## A worked example: mean nearest-neighbour distance, transverse speed of sound and Poisson's ratio in crystals of three elements

Here we look at 16 crystals of three elements. For each one, the mean nearest-neighbour distance, transverse speed of sound and Poisson's ratio were computed with PET-MAD-S 1.6, using UPET, and the results are collected in the table.

| crystal | structure | mean nearest-neighbour distance (Å) | transverse speed of sound (km/s) | Poisson's ratio |
|---|---|---|---|---|
| GaInF6 | R-3 | 1.914 | 2.6 | 0.122 |
| Ga5InN6 | P4/mmm | 2.071 | 4.2 | 0.261 |
| NbAlC | R3m | 2.096 | 3.9 | 0.269 |
| B3SbAs2 | Imm2 | 2.099 | 4.4 | 0.166 |
| W2MoS9 | Cmmm | 2.327 | 3.1 | 0.293 |
| Zr4SiC3 | P6_3/mmc | 2.374 | 4.2 | 0.243 |
| BaSrSi12 | Amm2 | 2.507 | 3.7 | 0.224 |
| Ga3InSb4 | P3m1 | 2.679 | 2.2 | 0.257 |
| SiSn2Pb | P3m1 | 2.695 | 1.7 | 0.319 |
| NaLi2Si | I4/mmm | 2.812 | 3.8 | 0.207 |
| YCdPd | half-Heusler | 2.875 | 1.2 | 0.425 |
| K8SbP5 | Amm2 | 2.926 | 2.3 | 0.253 |
| BaAlGa | P-6m2 | 2.937 | 2.4 | 0.230 |
| Zr2TiIn | P4/mmm | 3.070 | 2.2 | 0.330 |
| LaAlHg2 | Heusler | 3.149 | 0.9 | 0.441 |
| Cs2IF | P4/mbm | 3.159 | 1.2 | 0.278 |

The largest mean nearest-neighbour distance belongs to Cs2IF (3.159 Å), the smallest to GaInF6 (1.914 Å). There is a tendency here, though not a strict law. A higher transverse speed of sound generally goes with a smaller mean nearest-neighbour distance. The trend breaks for Zr4SiC3 and GaInF6: Zr4SiC3 has a higher transverse speed of sound (4.2 km/s, against 2.6 km/s for GaInF6), but the mean nearest-neighbour distance of Zr4SiC3 is larger, at 2.374 Å against 1.914 Å. We can also point to BaAlGa and SiSn2Pb as an exception. The values of transverse speed of sound are 2.4 km/s and 1.7 km/s, so BaAlGa has the higher transverse speed of sound. Its mean nearest-neighbour distance, though, is larger than that of SiSn2Pb, with 2.937 Å against 2.695 Å.